### The effective electron mass and band gap of crystals that contain titanium

The effective electron mass and band gap of 20 crystals that contain titanium were calculated with MS2 by means of VASP 6.6.1. The values are reported in the table below. The crystal structures had been relaxed beforehand with PBEsol.

| crystal | structure | electron mass (mₑ) | band gap (eV) |
|---|---|---|---|
| Sr2TiPbO6 | P4/mmm | 0.31 | 1.510 |
| TiSiO4 | P6_3mc | 2.98 | 4.487 |
| Lu2Ti2O7 | Fd-3m | 0.93 | 2.966 |
| Sr2HfTiO6 | P4/mmm | 0.63 | 2.810 |
| ZrTiSn2O6 | I4mm | 0.31 | 1.416 |
| Yb2Ti2O7 | Fd-3m | 0.99 | 3.020 |
| HfTiSi2C4 | P3m1 | 0.59 | 1.141 |
| TiSiC2 | P6_3mc | 0.72 | 1.312 |
| HfTiPb2O6 | P4/mmm | 0.26 | 2.344 |
| BaSrTi2O6 | P4mm | 0.61 | 2.225 |
| Ba2HfTiO6 | P4/mmm | 0.64 | 2.664 |
| TiO2 | P3_121 | 1.19 | 3.786 |
| Hf2TiSnO8 | P3m1 | 1.11 | 4.102 |
| Sr3HfTiO7 | I4mm | 0.70 | 2.222 |
| TiSnPb2O6 | Pmm2 | 0.51 | 2.367 |
| BaCaTi2O6 | I-42m | 1.23 | 2.358 |
| Mg2HfTiO6 | P4/mmm | 0.28 | 1.327 |
| Hf3TiO8 | P-43m | 2.19 | 3.839 |
| Ca2ZrTiO6 | P4mm | 0.79 | 3.394 |
| Sc2Ti2O7 | Fd-3m | 1.10 | 2.689 |

The largest effective electron mass in the table is found for TiSiO4 (2.98 mₑ), and the smallest effective electron mass for HfTiPb2O6 (0.26 mₑ). In general, a larger band gap is accompanied by a larger effective electron mass, although the relation is not strict.

Comparison of HfTiPb2O6 with TiSiC2 shows a departure from this pattern. The band gap of HfTiPb2O6 is larger (2.344 eV compared with 1.312 eV), whereas its effective electron mass is smaller (0.26 mₑ compared with 0.72 mₑ). A mean effective electron mass of 0.36 mₑ is obtained for the 3 crystals that contain lead, as compared with 1.00 mₑ for the others.